The table below holds the change in volume per atom, maximum gap near the Fermi level and distance to the site's neighbours of 8 point defects in crystals that contain magnesium. All values were calculated with LDA in VASP.

| crystal | crystal structure | defect | change in volume (%) | max. gap near the Fermi level (eV) | mean distance to neighbours (Å) |
|---|---|---|---|---|---|
| MgZnO2 | P3m1 | Y-doped, cell of 36 atoms | 3.1 | 1.209 | 2.14 |
| MgCdSeS | R3m | 25% Br | 3.6 | 1.400 | 2.76 |
| Mg2SiSnN4 | I-4 | Ge-doped, cell of 32 atoms | 1.3 | 2.193 | 1.86 |
| MgS | rock salt | Se-doped, cell of 32 atoms | 1.1 | 2.572 | 2.63 |
| MgGeN2 | Pna2_1 | O-doped, cell of 32 atoms | 1.3 | 2.645 | 2.00 |
| Mg2AlGa3O8 | Imm2 | Si-doped, cell of 28 atoms | 0.1 | 3.099 | 1.82 |
| CaMg3O8 | R-3 | Na-doped, cell of 48 atoms | 0.8 | 3.336 | 2.21 |
| MgSiO3 | C2/m | Cl-doped, cell of 30 atoms | 6.4 | 3.806 | 2.32 |

Across these crystals, the change in volume per atom gives no clear indication of the maximum gap near the Fermi level. The maximum gap near the Fermi level of Cl-doped MgSiO3, 3.806 eV, is the largest in the table, and that of Y-doped MgZnO2, 1.209 eV, is the smallest.